The following table gives calculated values of mean nearest-neighbour distance, electron affinity and surface energy for 8 films with (010) faces. The calculations were carried out in VASP at the PBE level.

| crystal | crystal structure | film | mean nearest-neighbour distance (Å) | electron affinity (eV) | surface energy (J/m²) |
|---|---|---|---|---|---|
| MgZn3O4(010) | Amm2 | 11.9 Å | 1.931 | 5.80 | 2.55 |
| YScN2(010) | C2/m | 6.7 Å | 2.131 | 2.07 | 2.04 |
| AlB2N3(010) | Cm | 7.9 Å | 1.531 | 2.71 | 1.31 |
| Al4As3P(010) | Cm | 8.0 Å | 2.408 | 4.24 | 0.73 |
| HfTiS4(010) | Pc | 17.9 Å | 2.412 | 5.43 | 0.34 |
| ZrWN2O2(010) | Pc | 5.1 Å | 1.919 | 5.00 | 0.23 |
| Cd3TeSeS(010) | Imm2 | 4.4 Å | 2.586 | 3.78 | 0.20 |
| Sn2Sb2Se5(010) | Cm | 8.9 Å | 2.748 | 4.47 | 0.18 |

At the upper end of the electron affinity values stands MgZn3O4(010) with 5.80 eV, and at the lower end stands YScN2(010) with 2.07 eV. Comparing the electron affinity with the mean nearest-neighbour distance, we find no consistent pattern in these data.